Calculations with SevenNet-l3i5 in SevenNet 0.13.0 supplied the longitudinal speed of sound, shear modulus and maximum zone-centre phonon frequency without LO shift shown below for 16 crystals that contain lanthanum.

| crystal | longitudinal speed of sound (km/s) | shear modulus (GPa) | max. phonon at Γ, no LO shift (cm⁻¹) |
|---|---|---|---|
| LaS (rock salt) | 4.689 | 30 | 244.6 |
| La3InO (Pm-3m) | 3.582 | 18 | 260.9 |
| LaAl2Pb2 (P-3m1) | 3.113 | 15 | 263.8 |
| LaFeS3 (cubic perovskite) | 5.225 | 27 | 273.1 |
| LaRu3SiGe (P6_3/mmc) | 5.436 | 53 | 403.7 |
| La2AsO2 (I4/mmm) | 3.871 | 28 | 455.4 |
| La4Se3N2 (Pnnm) | 4.099 | 27 | 484.2 |
| LaTaTe2O2 (R-3m) | 4.308 | 29 | 634.1 |
| CsLaBi2O7 (P4/mmm) | 3.711 | 26 | 635.2 |
| LaAl2B (P6_222) | 4.557 | 18 | 655.2 |
| La2MgGeO6 (P4/mmm) | 6.587 | 91 | 701.5 |
| LaYFe2O6 (P-3m1) | 6.335 | 48 | 706.2 |
| KLaHf2O6 (Pmm2) | 5.776 | 76 | 739.7 |
| LaRe2SiC (Cmcm) | 4.908 | 49 | 767.0 |
| LaYAl2O6 (Fm-3m) | 7.824 | 120 | 770.3 |
| LaTaGe2O8 (I-4m2) | 6.158 | 58 | 839.9 |

On the whole, the maximum zone-centre phonon frequency without LO shift is higher where the longitudinal speed of sound is higher. The tendency does not hold for LaS and CsLaBi2O7. With a longitudinal speed of sound of 4.689 km/s, LaS exceeds CsLaBi2O7 (3.711 km/s), while its maximum zone-centre phonon frequency without LO shift of 244.6 cm⁻¹ is lower than the 635.2 cm⁻¹ of CsLaBi2O7. No crystal in the table exceeds the maximum zone-centre phonon frequency without LO shift of LaTaGe2O8, which is 839.9 cm⁻¹, and none falls below that of LaS, which is 244.6 cm⁻¹.